I calculated the change in volume per atom, distance to the site's neighbours and maximum gap near the Fermi level of 7 point defects in crystals that contain silicon with r2SCAN, using the unnamed code, and put the results in the table below.

| crystal | crystal structure | defect | change in volume (%) | mean distance to neighbours (Å) | max. gap near the Fermi level (eV) |
|---|---|---|---|---|---|
| Mg2Si | antifluorite | Sn-doped, cell of 48 atoms | 1.286 | 2.85 | 0.379 |
| ZnSiP2 | I-42d | Sb-doped, cell of 32 atoms | 2.769 | 2.56 | 1.114 |
| Si | C2/m | 2.08% Al | 0.480 | 2.44 | 0.411 |
| Zn2SiO4 | I-42d | In-doped, cell of 42 atoms | 2.389 | 2.13 | 2.882 |
| SiC | zinc blende | Mg-doped, cell of 54 atoms | 1.296 | 2.10 | 0.964 |
| MgSiO3 | R-3 | In-doped, cell of 40 atoms | 4.201 | 2.09 | 5.614 |
| SiO2 | C2/c | Ge-doped, cell of 24 atoms | 2.092 | 1.73 | 5.921 |

I get the largest change in volume per atom for In-doped MgSiO3, 4.201 %, and the smallest change in volume per atom for Si with 2.08% Al, 0.480 %. I see a tendency for a larger change in volume per atom to come with a larger maximum gap near the Fermi level, with a few entries that don't follow it. It doesn't hold for every pair. For Sb-doped ZnSiP2 I get a change in volume per atom of 2.769 % and a maximum gap near the Fermi level of 1.114 eV, for Ge-doped SiO2 a change in volume per atom of 2.092 % and a maximum gap near the Fermi level of 5.921 eV, so Sb-doped ZnSiP2 has the larger change in volume per atom but its maximum gap near the Fermi level is smaller. I get a mean change in volume per atom of 2.894 % for the 3 crystals that contain oxygen and 1.458 % for all others.